## Crystals of space group P4/mmm: net spin moment per atom, mean nearest-neighbour distance and formation energy

For 10 crystals of space group P4/mmm, the net spin moment per atom, mean nearest-neighbour distance and formation energy were calculated with PBEsol, using VASP 6.6.1, and are given in the following table.

| crystal | net moment per atom (μB) | mean nearest-neighbour distance (Å) | formation energy (eV/atom) |
|---|---|---|---|
| EuNb2O6 | 0.743 | 2.0378 | -2.9855 |
| EuTi2PbO6 | 0.681 | 2.1017 | -2.8570 |
| Ba2VCrO6 | 0.203 | 2.0972 | -2.6073 |
| Sr2MnAlO6 | 0.231 | 2.0246 | -2.5838 |
| Al6CoPtIr4 | 0.023 | 2.5665 | -0.8892 |
| Fe5Co3Pt2 | 1.980 | 2.4841 | -0.0771 |
| Mn2ZnAl | 1.263 | 2.5863 | -0.0755 |
| Mn5Ni4Pt | 2.147 | 2.5060 | -0.0136 |
| MnFe3Co2 | 1.985 | 2.4122 | 0.0332 |
| ScVCu2 | 0.385 | 2.6111 | 0.0663 |

A higher formation energy goes, as a rule, with a larger mean nearest-neighbour distance. Of MnFe3Co2 and Al6CoPtIr4, it is MnFe3Co2 that has the higher formation energy (0.0332 eV/atom, against -0.8892 eV/atom for Al6CoPtIr4). Its mean nearest-neighbour distance, however, is smaller: 2.4122 Å against 2.5665 Å. A further exception is Sr2MnAlO6, whose formation energy of -2.5838 eV/atom is higher than the -2.8570 eV/atom of EuTi2PbO6, while its mean nearest-neighbour distance of 2.0246 Å is smaller than that of EuTi2PbO6 (2.1017 Å). Not all of these crystals are necessarily accessible in practice. Calculations of this kind do not settle the question, and some of the crystals exist only on paper.